Maximum atomic spin moment and band gap of crystals of four elements

This table covers 8 crystals of four elements. Its columns give the maximum atomic spin moment and band gap, computed with PBE+U using SIESTA. Before these calculations, the crystal structures had been relaxed. The method for that was PBEsol. Keep in mind that the mean atomic mass is not computed. It is fixed by the formula.

```
crystal    structure  mean atomic mass (u)  max. spin moment of an atom (μB)  band gap (eV)
La2FeCoO6        P-1                 48.86                             4.080          0.000
ZrCuMoO6      P4_2nm                 38.52                             0.676          1.205
KHf2FeO6        Amm2                 54.79                             4.163          1.517
GaFeSb2O6         R3                 46.51                             4.140          1.739
La2ScFeO6        R-3                 47.46                             4.104          1.868
GaFeBi2O6         R3                 63.95                             4.139          1.996
LiFeP2O7        P2_1                 21.52                             4.234          2.404
ZrTiMn2O6         R3                 34.50                             4.528          2.680
```

Now compare the maximum atomic spin moment with the band gap. Crystals whose maximum atomic spin moment is larger mostly have a larger band gap too. This is a tendency, not a strict rule. Not every pair follows this. For KHf2FeO6, the maximum atomic spin moment is 4.163 μB, above the 4.104 μB of La2ScFeO6. But the band gap of KHf2FeO6 is 1.517 eV, which is smaller than the 1.868 eV of La2ScFeO6. The maximum atomic spin moment of La2FeCoO6 is 4.080 μB. That of La2ScFeO6 is 4.104 μB, nearly the same. But their band gap values, 0.000 eV and 1.868 eV, are clearly apart.

We should keep in mind that not all of these crystals may be makeable. Calculations of this kind cannot show that. Some exist only on paper.